### Crystals of space group Ama2: calculated formation energy, lattice parameter b, density and lattice parameter a

Calculated values only: formation energy, lattice parameter b, density and lattice parameter a of 6 crystals of space group Ama2, obtained with SIESTA at the PBE level.

```
crystal  formation energy (eV/atom)  b (Å)  density (g/cm³)  a (Å)
TaW2Mo                         0.10   7.25            15.83  5.147
AuPd2Sn                       −0.30  10.28            12.52  4.749
Ni2CuSn                       −0.07   9.44             9.15  4.297
Nb2VSn                        −0.09   7.35             8.26  5.236
WMo                            0.10   7.16            14.27  5.083
TaW                            0.08   7.34            17.29  5.189
```

Sorting by formation energy puts the crystals roughly, but not strictly, in order of falling lattice parameter b. Ni2CuSn and Nb2VSn go against this: Ni2CuSn has the higher formation energy (−0.07 eV/atom against −0.09 eV/atom), yet its lattice parameter b is larger, 9.44 Å against 7.35 Å.